## Crystals of space group P4/mmm: density of states near the Fermi level and mean nearest-neighbour distance

We calculate the density of states near the Fermi level and mean nearest-neighbour distance of 9 crystals of space group P4/mmm with mBEEF, running VASP, and collect the results in this table.

| crystal | DOS within 0.2 eV of the Fermi level (states/eV per atom) | mean nearest-neighbour distance (Å) |
|---|---|---|
| AlRu3Mo2 | 0.847 | 2.6134 |
| NbCo2Ru | 0.815 | 2.5979 |
| Ta2AlRu3 | 0.745 | 2.6561 |
| NbAl3Mo4 | 0.618 | 2.6192 |
| LaYTi2O6 | 0.444 | 2.0987 |
| Ti2AlRu3 | 0.388 | 2.6140 |
| Al3NiRh2 | 0.384 | 2.5257 |
| SrAl2SnO6 | 0.151 | 1.9856 |
| Ca2TaFeO6 | 0.125 | 2.0773 |

As a rule, though not without exceptions, the density of states near the Fermi level is higher where the mean nearest-neighbour distance is larger. Compare Ta2AlRu3 with AlRu3Mo2: Ta2AlRu3 has a larger mean nearest-neighbour distance (2.6561 Å against 2.6134 Å), and still its density of states near the Fermi level is lower (0.745 states/eV per atom against 0.847 states/eV per atom). NbAl3Mo4 and NbCo2Ru give another counterexample. Compared with NbCo2Ru, NbAl3Mo4 shows a larger mean nearest-neighbour distance (2.6192 Å versus 2.5979 Å) together with a lower density of states near the Fermi level (0.618 states/eV per atom versus 0.815 states/eV per atom).